Elastic constant C13, elastic constant C33 and bulk modulus of crystals of space group P-3m1 from calculation

We calculated the elastic constant C13, elastic constant C33 and bulk modulus of 12 crystals of space group P-3m1 with PET-OMat-S as implemented in UPET, and the table that follows reports the values obtained.

| crystal | C13 (GPa) | C33 (GPa) | bulk modulus (GPa) |
|---|---|---|---|
| VMo3N4 | 202.70 | 743 | 349.0 |
| Zr2NbCN2 | 165.07 | 401 | 247.3 |
| VMnP2 | 157.12 | 332 | 145.7 |
| NiWP2 | 135.27 | 308 | 185.2 |
| CaMg2N2 | 50.04 | 167 | 100.0 |
| NiAgSb2 | 59.71 | 136 | 81.2 |
| In2CuAu | 50.55 | 131 | 68.2 |
| CaMg2Sb2 | 21.73 | 66 | 40.2 |
| Hg2PdPt3Te6 | 37.00 | 62 | 52.0 |
| Sn3TeSe2 | 34.92 | 61 | 44.2 |
| Bi2SbTe3 | 31.44 | 47 | 45.8 |
| InAuSn2 | 25.07 | 28 | 29.5 |

Within the table, VMo3N4 has the highest bulk modulus, at 349.0 GPa, while InAuSn2 has the lowest, at 29.5 GPa. As a rule, though not without exceptions, the crystals with a higher elastic constant C13 are also those with a higher bulk modulus. An exception to the trend appears when VMnP2 is compared with NiWP2. The elastic constant C13 of VMnP2, 157.12 GPa, is higher than that of NiWP2, 135.27 GPa, and still its bulk modulus is lower, 145.7 GPa against 185.2 GPa. If only the 3 crystals that contain nitrogen are considered, the average bulk modulus is 232.1 GPa, whereas the other crystals give an average of 76.9 GPa.